## Mean nearest-neighbour distance and density of states near the Fermi level across a set of films with (001) faces

None of the values in this table are measured. The mean nearest-neighbour distance and density of states near the Fermi level of these 14 films with (001) faces come from PBEsol calculations carried out in the unnamed code.

\begin{tabular}{lrrrr}
\hline
crystal & crystal structure & film & mean nearest-neighbour distance (Å) & DOS within 0.2 eV of the Fermi level (states/eV per atom) \\
\hline
ThGe2(001) & – & 10 Å, Th at the surface & 2.7298 & 0.577 \\
Pd(001) & fcc & 11.6 Å & 2.7244 & 2.082 \\
AlAu2(001) & I4/mmm & 13.1 Å & 2.7157 & 0.265 \\
YNi(001) & Pnma & 10.8 Å & 2.5859 & 0.634 \\
Ti2MoSi6(001) & C222 & 12.9 Å & 2.5386 & 0.613 \\
Nb2VSi6(001) & C222 & 19.5 Å & 2.5182 & 0.614 \\
TaTeS(001) & I-4m2 & 5.2 Å & 2.5114 & 0.474 \\
ZrVP(001) & Pnma & 15.6 Å & 2.4863 & 0.670 \\
ZrRuP(001) & Pnma & 7.3 Å & 2.4546 & 0.891 \\
Co4Ru(001) & C2/m & 15.8 Å & 2.4253 & 1.492 \\
PdSi(001) & Pnma & 15.2 Å & 2.4209 & 0.374 \\
Fe(001) & bcc & 8.5 Å & 2.4095 & 1.438 \\
ZrNi4As2(001) & P4\_2/mnm & 3.7 Å & 2.3699 & 0.997 \\
MgCu4P2(001) & – & 9 Å, Mg at the surface & 2.3085 & 0.169 \\
\hline
\end{tabular}

If you look for a link between density of states near the Fermi level and mean nearest-neighbour distance in these data, you will not find a clear one.